## Crystals of space group P3m1: calculated density, formation energy and volume per atom

The following table summarises calculated density, formation energy and volume per atom for 11 crystals of space group P3m1, obtained with rVV10 in the unnamed plane-wave code. Unlike the other columns, the mean atomic mass does not come from the calculations. It is fixed by the formula of each crystal.

| crystal | mean atomic mass (u) | density (g/cm³) | formation energy (eV/atom) | volume per atom (Å³) |
|---|---|---|---|---|
| AlBAsN | 31.7 | 3.75 | 0.01 | 14.016 |
| Si4Ge2SnC3 | 41.2 | 4.46 | 0.13 | 15.366 |
| NbSiSnC | 62.9 | 6.06 | 0.54 | 17.247 |
| In2NCl | 69.8 | 4.78 | −0.19 | 24.226 |
| MoSnSe2S2 | 72.8 | 5.42 | −0.35 | 22.281 |
| ScGe2SbTe5 | 105.6 | 5.74 | −0.40 | 30.520 |
| GaGeBi3Se7 | 110.2 | 6.68 | −0.34 | 27.388 |
| Pt2TeSe2S | 118.0 | 8.83 | −0.34 | 22.191 |
| Sn3I5Br | 118.9 | 4.89 | −0.91 | 40.379 |
| In2GeSb2Te7 | 119.9 | 6.16 | −0.16 | 32.329 |
| GeBi3SbTe7 | 142.9 | 6.91 | −0.18 | 34.344 |

- Among all entries, the highest density is found for Pt2TeSe2S and the lowest density for AlBAsN, with values of 8.83 g/cm³ and 3.75 g/cm³ respectively.
- On the whole, the mean atomic mass follows the density, with crystals of higher density mostly showing a higher mean atomic mass.
- Comparing NbSiSnC with Sn3I5Br shows a departure from the tendency: NbSiSnC has the higher density (6.06 g/cm³ versus 4.89 g/cm³) but the lower mean atomic mass (62.9 u versus 118.9 u).
- The lower density of Sn3I5Br compared with NbSiSnC comes from the larger room its atoms take up, with a volume per atom of 40.379 Å³ against 17.247 Å³. This outweighs the higher mean atomic mass of Sn3I5Br, since density is mean atomic mass divided by volume per atom.
- A further exception is found in Pt2TeSe2S and In2GeSb2Te7. With 8.83 g/cm³, Pt2TeSe2S has a higher density than In2GeSb2Te7, which has 6.16 g/cm³, but the mean atomic mass of Pt2TeSe2S, 118.0 u, is lower than the 119.9 u of In2GeSb2Te7.
- Why is In2GeSb2Te7 less dense than Pt2TeSe2S, when its atoms are heavier? The explanation lies in the volumes: each atom of In2GeSb2Te7 occupies 32.329 Å³, each atom of Pt2TeSe2S only 22.191 Å³, and since density is mean atomic mass over volume per atom, this difference decides the outcome.
- For the 4 crystals that contain tellurium, the density averages 6.91 g/cm³. The remaining entries average 5.15 g/cm³.